Given: the density of states near the Fermi level, degree of spin polarisation near the Fermi level, Fermi velocity and net spin moment per atom of 11 crystals of four elements, as calculated with PBE in FLEUR.

```
crystal   structure  DOS within 0.2 eV of the Fermi level (states/eV per atom)  degree of spin polarisation (%)  mean Fermi velocity (×10⁵ m/s)  net moment per atom (μB)
TiCoNiAg       P4mm                                                        0.4                            16.45                            2.60                     0.045
TiGaCoNi       P4mm                                                        0.7                            15.11                            2.67                     0.224
AlCdCoRu       P4mm                                                        1.0                            47.88                            2.90                     0.305
MnAlNiSn      F-43m                                                        0.7                            57.37                            3.06                     0.898
MnFeNiPd       Pmmm                                                        1.0                            56.52                            3.07                     1.843
FeNiPdIr       Pmmm                                                        0.9                             3.79                            3.24                     1.174
MnNiGeSn      F-43m                                                        0.9                            22.32                            3.52                     1.052
MgZnFeNi       Pmm2                                                        0.6                            36.20                            3.83                     0.717
CoSnPF       P4/mmm                                                        0.6                            75.27                            3.86                     0.508
ZnCoNiSn       P4mm                                                        0.5                             7.30                            4.53                     0.184
AlInCoCu       P4mm                                                        0.3                             0.26                            6.27                     0.145
```

Of these, MnFeNiPd has the largest net spin moment per atom (1.843 μB) and TiCoNiAg the smallest net spin moment per atom (0.045 μB). Where the density of states near the Fermi level is higher, the net spin moment per atom tends to be larger as well. An exception: AlCdCoRu has a higher density of states near the Fermi level than MnAlNiSn (1.0 states/eV per atom against 0.7 states/eV per atom), and still its net spin moment per atom of 0.305 μB is smaller than that of MnAlNiSn, 0.898 μB. The tendency fails for TiGaCoNi and MgZnFeNi too. With 0.7 states/eV per atom against 0.6 states/eV per atom, the density of states near the Fermi level of TiGaCoNi is higher, yet its net spin moment per atom, 0.224 μB, is smaller than the 0.717 μB found for MgZnFeNi. Split the table: 6 crystals contain cobalt, with a mean net spin moment per atom of 0.235 μB. The others average 1.137 μB.